For 6 crystals that contain caesium, we calculated the effective electron mass, minimum direct gap and formation energy with LDA, using Quantum ESPRESSO 7.5, and collect the results here. The mean atomic mass column is taken from the formulas rather than computed.

```
crystal,electron mass (mₑ),minimum direct gap (eV),formation energy (eV/atom),mean atomic mass (u)
CsYO2 (P4mm),0.818,0.48,-2.4720,63
CsLaO2 (P4mm),0.705,1.29,-2.5307,76
Cs2In2Br3F3 (R3m),0.595,2.79,-2.0595,79
Cs2Tl2Br3F3 (R3m),0.487,1.94,-1.8698,97
CsLiO (P6_3/mmc),0.455,1.90,-1.5109,52
CsGe3P3 (Pmc2_1),0.449,1.26,-0.2078,63
```

On the whole, entries whose effective electron mass is larger show a lower formation energy. Compare CsYO2 and CsLaO2: CsYO2 has the larger effective electron mass, 0.818 mₑ against 0.705 mₑ, yet its formation energy of −2.4720 eV/atom is higher than the −2.5307 eV/atom found for CsLaO2. In this set, the effective electron mass is largest for CsYO2 (0.818 mₑ) and smallest for CsGe3P3 (0.449 mₑ). Taken as a group, the 3 crystals that contain oxygen have a mean effective electron mass of 0.659 mₑ, while the others have one of 0.510 mₑ. The effective electron mass of CsLiO is 0.455 mₑ and that of CsGe3P3 is 0.449 mₑ, nearly equal, but the formation energies differ clearly, −1.5109 eV/atom versus −0.2078 eV/atom.